The table below lists the calculated density and lattice parameter a of 6 crystals of space group Pmc2_1 that contain nitrogen. All values were obtained with vdW-DF3-opt1 in Quantum ESPRESSO 7.5.

| crystal | density (g/cm³) | a (Å) |
|---|---|---|
| ZnInNO | 6.338 | 3.47 |
| GaInAsN | 6.057 | 3.81 |
| ZnGaNO | 5.880 | 3.20 |
| InAlN2 | 5.479 | 3.30 |
| ZnAlNO | 4.574 | 3.16 |
| AlBN2 | 3.360 | 2.83 |

The highest density in the table belongs to ZnInNO (6.338 g/cm³), the lowest to AlBN2 (3.360 g/cm³). Crystals with a larger lattice parameter a tend, on the whole, to have a higher density as well. The tendency does not hold everywhere. For GaInAsN, the lattice parameter a is 3.81 Å, above the 3.47 Å of ZnInNO, but the density of GaInAsN, 6.057 g/cm³, is lower than that of ZnInNO, 6.338 g/cm³. Those 3 crystals that contain aluminium average 4.471 g/cm³ in density, while the remaining ones average 6.092 g/cm³.